Calculated Fermi velocity, density of states near the Fermi level and lattice parameter a of crystals of the CsCl type

Calculations with r2SCAN+rVV10, run in VASP 6.6.1, provide the Fermi velocity, density of states near the Fermi level and lattice parameter a of the 14 crystals of the CsCl type below.

```
crystal  mean Fermi velocity (×10⁵ m/s)  DOS within 0.2 eV of the Fermi level (states/eV per atom)   a (Å)
LaAu                                6.1                                                      0.794  3.7522
AgMo                                4.2                                                      1.262  3.1924
TiAu                                3.6                                                      0.794  3.2483
MnAg                                8.4                                                      0.458  3.2008
YTl                                 4.4                                                      0.643  3.7678
YIn                                 4.8                                                      0.464  3.7387
AgW                                 3.9                                                      1.170  3.1890
ZnCu                               13.5                                                      0.234  2.9119
CdAg                               15.2                                                      0.242  3.3274
LiPb                               15.3                                                      0.313  3.5187
AgRe                                5.2                                                      0.900  3.1344
ZrCu                                2.9                                                      1.382  3.2440
LaAg                                5.4                                                      0.843  3.7942
NbAg                                3.6                                                      0.688  3.2812
```

The lattice parameter a ranges from 2.9119 Å for ZnCu to 3.7942 Å for LaAg. Knowing the lattice parameter a of a crystal here says little about its density of states near the Fermi level. With lattice parameters a of 3.2483 Å and 3.2440 Å, TiAu and ZrCu are close in lattice parameter a. Their densities of states near the Fermi level, 0.794 states/eV per atom and 1.382 states/eV per atom, are not.